# Effective electron mass and effective hole mass of crystals of space group R3m that contain selenium

The table lists the effective electron mass and effective hole mass of 6 crystals of space group R3m that contain selenium, calculated with LDA in FLEUR MaX-R8.1. The structures used here are those relaxed with r2SCAN+D3(BJ). Mean atomic masses follow from the formulas, not from the calculations.

\begin{tabular}{lrrr}
\hline
crystal & electron mass (mₑ) & mean atomic mass (u) & hole mass (mₑ) \\
\hline
GaSe & 0.101 & 74 & 0.211 \\
Sb2TeSeS & 0.942 & 96 & 0.297 \\
Al2TeSe & 0.365 & 65 & 0.381 \\
In2SeS & 0.100 & 85 & 0.194 \\
Al2SeS & 0.458 & 41 & 0.536 \\
BiSbTeSe2 & 0.120 & 123 & 0.295 \\
\hline
\end{tabular}

- The largest effective hole mass belongs to Al2SeS (0.536 mₑ), the smallest effective hole mass to In2SeS (0.194 mₑ).
- Crystals with a larger effective electron mass mostly have a larger effective hole mass.
- Against this, Sb2TeSeS has a larger effective electron mass than Al2TeSe (0.942 mₑ against 0.365 mₑ) but a smaller effective hole mass (0.297 mₑ against 0.381 mₑ).